Calculated density, minimum direct gap, formation energy and mean nearest-neighbour distance of crystals of three elements

In the following table, 15 crystals of three elements are compared by their density, minimum direct gap, formation energy and mean nearest-neighbour distance, each value calculated with r2SCAN in the unnamed code.

| crystal | density (g/cm³) | minimum direct gap (eV) | formation energy (eV/atom) | mean nearest-neighbour distance (Å) |
|---|---|---|---|---|
| AgSbSe (Pnma) | 5.785 | 0.18 | -0.13 | 2.5941 |
| CaBe3O4 (I-42m) | 3.136 | 5.77 | -2.73 | 1.7356 |
| In3As2P (P3m1) | 5.275 | 0.33 | -0.38 | 2.6002 |
| Ti2Pb3O7 (I4/mmm) | 8.628 | 2.19 | -2.27 | 2.1290 |
| Cd5Se4S (Imm2) | 5.375 | 1.09 | -0.77 | 2.6112 |
| CaNiO2 (Cmcm) | 4.391 | 0.96 | -2.07 | 1.9937 |
| ZrHf3S8 (P2/m) | 5.482 | 0.85 | -1.73 | 2.5185 |
| GaInO3 (P6_3/mmc) | 6.714 | 2.46 | -1.97 | 1.9875 |
| Ca2Ge3O8 (C2/m) | 4.676 | 4.23 | -2.36 | 1.9379 |
| TiSiO4 (P6_3mc) | 1.893 | 4.58 | -3.09 | 1.6479 |
| Ga2GeTe (I-42d) | 5.317 | 0.69 | -0.24 | 2.5151 |
| CaCo2O4 (Cmcm) | 5.584 | 0.96 | -1.80 | 1.9587 |
| CaIn2O4 (spinel) | 5.547 | 2.64 | -2.25 | 2.2030 |
| BaSrO2 (P4/mmm) | 5.504 | 2.64 | -2.82 | 2.6843 |
| Ge5SnN8 (R-3m) | 6.737 | 1.81 | 0.03 | 1.9414 |

In most cases, a crystal with a higher formation energy has a smaller minimum direct gap. For Ge5SnN8 and ZrHf3S8 the tendency does not hold. With 0.03 eV/atom, the formation energy of Ge5SnN8 is higher than the -1.73 eV/atom of ZrHf3S8, yet its minimum direct gap, 1.81 eV, is larger than 0.85 eV. At one end of the range lies Ge5SnN8, with a formation energy of 0.03 eV/atom. At the other lies TiSiO4, with -3.09 eV/atom. The 9 crystals that contain oxygen have a mean formation energy of -2.37 eV/atom, the others one of -0.54 eV/atom.